I calculated the work function and maximum atomic spin moment of 7 films that contain cobalt with r2SCAN in VASP 6.6.1 and list the results in the table below.

```
crystal        crystal structure    film  work function (eV)  max. spin moment of an atom (μB)
Fe6Co5Ni(010)               Cmmm  17.8 Å                4.83                             3.110
CoGe(001)                  P2_13   6.9 Å                4.48                             1.192
FeCo3(111)            Cu3Au type   8.0 Å                5.16                             2.991
Ta5CoMo4(110)             P4/mmm   6.8 Å                4.75                             1.654
CoPt3(111)            Cu3Au type   4.4 Å                5.39                             2.351
TaAlCo2(110)             Heusler   6.2 Å                4.57                             1.067
CoPtO2(11-20)               R-3m   8.4 Å                4.70                             2.218
```

The work function ranges from 4.48 eV for CoGe(001) to 5.39 eV for CoPt3(111). As a rule, though not without exceptions, the crystals with a larger work function are also those whose maximum atomic spin moment is larger. Compare CoPt3(111) and Fe6Co5Ni(010). The work function of CoPt3(111) is larger (5.39 eV against 4.83 eV), but its maximum atomic spin moment is smaller (2.351 μB against 3.110 μB), contrary to the tendency.